Crystals with the fluorite structure: lattice parameters a

Below are lattice parameters a for 12 crystals with the fluorite structure, as obtained from calculations with PBE in VASP. Mean atomic mass is given for reference and is fixed by the formula of each crystal.

```
crystal  a (Å)  mean atomic mass (u)
BeH2      3.95                  3.68
TiB2      5.10                 23.16
SnH2      5.33                 40.24
AgO2      5.16                 46.62
TeO2      5.37                 53.20
RbCu2     7.61                 70.85
InAs2     6.72                 88.22
TlAs2     6.85                118.07
InSb2     7.24                119.45
TlRu2     6.19                135.51
WSb2      6.62                142.45
BaTa2     6.78                166.41
```

- The lattice parameter a ranges from 3.95 Å for BeH2 to 7.61 Å for RbCu2.
- A larger lattice parameter a mostly goes with a higher mean atomic mass in this table.
- RbCu2 and WSb2 do not follow this tendency. RbCu2 has the larger lattice parameter a (7.61 Å against 6.62 Å), but its mean atomic mass is lower (70.85 u against 142.45 u).
- With almost equal lattice parameter a values, 6.72 Å for InAs2 and 6.78 Å for BaTa2, the two differ clearly in mean atomic mass: 88.22 u against 166.41 u.